**Crystals of space group R32: band gaps**

Calculations with PBE in CP2K 2026.2 gave the band gaps of 11 crystals of space group R32. The table shows the results. All structures were first relaxed with PBEsol. The calculations here used those structures. The formula alone gives the mean atomic mass. No calculation is needed for it.

```
crystal    mean atomic mass (u)  band gap (eV)
Zr3W3Sb2                 133.59          0.000
Hf3CN                    112.30          0.000
YTlO3                     68.26          1.163
Ni3SeS                    57.42          0.000
LaTi2PbO6                 53.78          0.000
YInO3                     50.34          2.697
YGaO3                     41.33          3.236
SrSc2SnO6                 39.22          1.520
YAlO3                     32.78          4.254
Na2NbNO6                  24.89          1.861
Na2VNO6                   20.69          2.034
```

Along YAlO3 4.254 eV, YGaO3 3.236 eV, YInO3 2.697 eV, YTlO3 1.163 eV, only one element is replaced, each time by the next one down its group. Each step lowers the band gap. The mean atomic mass tends to fall as the band gap rises. When the band gap is larger, the mean atomic mass is mostly lower. YGaO3 and Na2NbNO6 go against this trend. YGaO3 has the larger band gap of the two, 3.236 eV against 1.861 eV. Yet its mean atomic mass is higher: 41.33 u against 24.89 u. We can split the table in two. The 8 crystals that contain oxygen average 2.096 eV in band gap. The others average 0.000 eV. Calculated with PBE, band gaps tend to be smaller than measured values.